# Results for crystals that contain nitrogen: minimum direct gaps

For 9 crystals that contain nitrogen, the minimum direct gaps were calculated with WC using PySCF, and the results are given below. The crystal structures were relaxed beforehand with a different method, r2SCAN. The column for mean atomic mass is derived from the formula alone.

\begin{tabular}{lrrr}
\hline
crystal & structure & minimum direct gap (eV) & mean atomic mass (u) \\
\hline
Si5GeN8 & Pm & 4.25 & 23.22 \\
GaInN2 & P3m1 & 0.24 & 53.14 \\
BN & zinc blende & 8.78 & 12.41 \\
ScN & P6\_3/mmc & 1.09 & 29.48 \\
B2PN & P3m1 & 1.03 & 16.65 \\
ScInN2 & P3m1 & 1.36 & 46.95 \\
YN & P6\_3/mmc & 0.85 & 51.46 \\
GaInN2 & I-42d & 0.34 & 53.14 \\
InBN2 & P3m1 & 0.92 & 38.41 \\
\hline
\end{tabular}

The largest minimum direct gap in the table belongs to BN (8.78 eV), the smallest to GaInN2 (P3m1) (0.24 eV). Where the minimum direct gap is larger, the mean atomic mass is usually lower. The tendency does not hold for ScInN2 and B2PN. With 1.36 eV against 1.03 eV, ScInN2 leads in minimum direct gap, while its mean atomic mass of 46.95 u is higher than the 16.65 u of B2PN.